Listed below are 14 crystals of 5 elements. For each, the shear modulus and mean nearest-neighbour distance were obtained by calculation with PET-OMat-S in UPET. Whether each of these crystals can be synthesized is not decided by such calculations, and some are known only as computed structures.

```
crystal                 shear modulus (GPa)  mean nearest-neighbour distance (Å)
AlInB4P3N3 (Cm)                       93.61                                1.780
Si3Ge2SnPb2C4 (P1)                    34.82                                2.077
Ta2WMo3C3N3 (P31m)                   162.69                                2.173
Al3GaB2As5P (Cm)                      50.03                                2.242
Al3GaInBP6 (Cm)                       43.11                                2.266
AlGa3SbAsP2 (Pm)                      38.18                                2.433
Al2GaIn4B3Sb10 (C2)                   27.05                                2.504
MnFeCo2Ni2Pt2 (P4/mmm)                86.99                                2.516
ScIn4SbAs5N (P3m1)                     9.41                                2.557
MgCd4Hg3Se4S4 (P3m1)                  15.86                                2.584
MgZr2In2CdNi4 (Amm2)                  37.58                                2.625
Al3In3Sb4AsP (Cm)                     22.80                                2.635
K2NaAlAsP (Ima2)                      15.13                                2.832
Sn2Pb2TeSe2S (Pmmm)                   21.70                                3.041
```

The largest mean nearest-neighbour distance in the table belongs to Sn2Pb2TeSe2S, with 3.041 Å, and the smallest to AlInB4P3N3, with 1.780 Å. Crystals with a larger mean nearest-neighbour distance tend to have a lower shear modulus.

An exception is MnFeCo2Ni2Pt2 compared with Si3Ge2SnPb2C4. Although MnFeCo2Ni2Pt2 has the larger mean nearest-neighbour distance, 2.516 Å against 2.077 Å, its shear modulus of 86.99 GPa is higher than the 34.82 GPa of Si3Ge2SnPb2C4. The tendency is also violated by Al3In3Sb4AsP relative to ScIn4SbAs5N. With 2.635 Å, the mean nearest-neighbour distance of Al3In3Sb4AsP is larger than the 2.557 Å of ScIn4SbAs5N, whereas the shear modulus of Al3In3Sb4AsP is higher, at 22.80 GPa against 9.41 GPa. For MnFeCo2Ni2Pt2 and ScIn4SbAs5N, nearly equal values of mean nearest-neighbour distance (2.516 Å, 2.557 Å) are accompanied by clearly different values of shear modulus (86.99 GPa, 9.41 GPa).